**Results for films that contain indium: electron affinity and minimum direct gap**

For 13 films that contain indium, we calculated the electron affinity and minimum direct gap with PBEsol, using PySCF. The results are collected in the table.

| crystal | crystal structure | film | electron affinity (eV) | minimum direct gap (eV) |
|---|---|---|---|---|
| Al2InAs3(100) | I-4m2 | 4.1 Å | 3.8 | 1.7 |
| InS(001) | Pnnm | 7.9 Å | 4.4 | 1.3 |
| InSe(001) | Pnnm | 6.2 Å | 4.7 | 0.7 |
| In2SbAs(11-20) | R3m | 6.7 Å | 4.5 | 0.5 |
| Al2InSbAs2(010) | Imm2 | 8.5 Å | 4.1 | 0.9 |
| RbInTe2(101) | – | 8 Å, Rb at the surface | 3.3 | 1.4 |
| AgInTe2(11-20) | P3m1 | 4.6 Å | 3.7 | 1.7 |
| InAuTe2(11-20) | P3m1 | 9.1 Å | 3.9 | 0.9 |
| InAs(10-10) | wurtzite | 14.9 Å | 4.5 | 0.4 |
| RbIn3Au2Te6(101) | – | 8 Å, Au at the surface | 4.0 | 1.3 |
| RbK2In3Te6(101) | – | 8 Å, K at the surface | 3.4 | 1.4 |
| Cs2RbIn3Te6(101) | – | 8 Å, Cs at the surface | 3.1 | 1.5 |
| InAlSb2(11-20) | R3m | 4.5 Å | 3.7 | 1.3 |

The largest electron affinity in the table belongs to InSe(001) and the smallest electron affinity to Cs2RbIn3Te6(101). Crystals with a larger minimum direct gap tend to have a smaller electron affinity. Al2InAs3(100) and RbInTe2(101) go against this tendency. The minimum direct gap is 1.7 eV for Al2InAs3(100) and 1.4 eV for RbInTe2(101), so it is larger for Al2InAs3(100), but the electron affinity of Al2InAs3(100) is larger: 3.8 eV compared with 3.3 eV. Averaged over the 4 crystals that contain rubidium, the electron affinity comes to 3.5 eV. The other crystals average 4.1 eV.